Calculations with PW91 in Quantum ESPRESSO provided the work function and density of states near the Fermi level of the 7 films that contain zirconium collected in the following table. The crystal structures used in these calculations had previously been relaxed with PBEsol.

```
crystal	crystal structure	film	work function (eV)	DOS within 0.2 eV of the Fermi level (states/eV per atom)
ZrN(001)	rock salt	9.1 Å	2.1	0.43
ZrSi(010)	Pnma	7.5 Å	3.6	0.47
ZrWC2(11-20)	–	9 Å, W at the surface	3.8	0.53
Zr4CN(010)	Cmmm	15.3 Å	3.2	0.68
ZrTiSi2(010)	P2_1/m	3.7 Å	4.0	0.72
ZrHf(10-10)	R-3m	6.3 Å	3.7	1.25
Zr2Ag(001)	I4/mmm	6.0 Å	3.9	1.75
```

The table shows a tendency for the work function to increase along with the density of states near the Fermi level, such that crystals with a higher density of states near the Fermi level mostly have a larger work function. One deviation concerns Zr4CN(010) and ZrSi(010). The density of states near the Fermi level is higher for Zr4CN(010), at 0.68 states/eV per atom against 0.47 states/eV per atom, but the work function of Zr4CN(010), 3.2 eV, is smaller than that of ZrSi(010), 3.6 eV. Of all the entries, ZrTiSi2(010) shows the largest work function (4.0 eV), while ZrN(001) shows the smallest work function (2.1 eV).